The table below lists the elastic constant C33, Young's modulus and bulk modulus of 9 crystals of four elements, all calculated with MACE-MPA-0 in MACE.

| crystal | C33 (GPa) | Young's modulus (GPa) | bulk modulus (GPa) |
|---|---|---|---|
| Cs2LiGaI6 (P4/mmm) | 4.15 | 10.8 | 7 |
| Li4InAu2Sn (R3m) | 113.94 | 61.8 | 55 |
| CuTeCN (R3m) | 129.74 | 31.8 | 39 |
| SrHfSi3O9 (P-6c2) | 194.79 | 134.0 | 103 |
| La2Si3N4O3 (P-42_1m) | 236.24 | 208.4 | 158 |
| Zr2TiVN4 (P4mm) | 360.20 | 279.9 | 230 |
| ZrCo6Si3Ge3 (P-6m2) | 477.90 | 255.6 | 190 |
| HfWCN (P3m1) | 488.53 | 225.2 | 213 |
| TiTaNbIr9 (P4mm) | 571.71 | 502.8 | 356 |

Of all the entries, TiTaNbIr9 reaches the highest bulk modulus and Cs2LiGaI6 the lowest bulk modulus, at 356 GPa and 7 GPa respectively. On the whole, a higher Young's modulus goes with a higher bulk modulus in this table. Against this trend, ZrCo6Si3Ge3 has a higher Young's modulus than HfWCN (255.6 GPa and 225.2 GPa), but a bulk modulus that is lower, 190 GPa as opposed to 213 GPa.